Formation energy, volume per atom and net spin moment per atom across crystals that contain cobalt

The table lists the formation energy, volume per atom and net spin moment per atom of 19 crystals that contain cobalt, calculated with PBE in VASP. The mean atomic mass is not a calculated result but follows from the formula.

```
crystal              formation energy (eV/atom)  volume per atom (Å³)  net moment per atom (μB)  mean atomic mass (u)
Fe6Co2Ni3Pt (Pm)                          −0.05                  11.8                      1.77                    69
Cr3FeCo2O8 (R-3m)                         −1.49                  10.3                      1.14                    33
Co2NiIr (Pmm2)                             0.02                  12.0                      1.11                    92
Co2Cu (C2/m)                               0.12                  11.2                      1.06                    60
Y2Mn5Co12 (R-3m)                          −0.03                  12.5                      0.91                    61
MgAl12Co16 (I-43m)                        −0.21                  12.4                      0.63                    45
MnCo4SiB2 (I4/mcm)                        −0.35                   9.7                      0.56                    43
Ti2Co3Ag (R-3m)                            0.01                  13.9                      0.38                    63
Cr4CoRu3Pb4 (Imm2)                         0.50                  18.9                      0.24                   117
Zn4Co2Pt6Si3 (Cmcm)                       −0.38                  15.0                      0.20                   109
Al2CoPtMo12 (Fm-3)                        −0.12                  15.2                      0.04                    91
Y4Ga6CoPt6 (Im-3m)                        −0.92                  18.0                      0.00                   118
La2GaCo2B2 (C2/c)                         −0.26                  16.0                      0.00                    70
In3Co2Si (Fd-3m)                           0.03                  16.2                      0.00                    82
Ba2InCo2 (C2)                              0.16                  26.8                      0.00                   101
Zn2Al4Co (Cmcm)                           −0.15                  15.1                      0.00                    43
Cr2Be2Co (Pnnm)                            0.01                   9.9                      0.00                    36
NbCoAs (Pnma)                             −0.52                  14.2                      0.00                    76
LuCo6Ge6 (P6/mmm)                         −0.35                  13.4                      0.00                    74
```

There is no clear link between volume per atom and formation energy here. The highest formation energy belongs to Cr4CoRu3Pb4 at 0.50 eV/atom, the lowest formation energy to Cr3FeCo2O8 at −1.49 eV/atom.

Whether every one of these crystals can actually be made is not settled by such calculations. Some exist only on paper.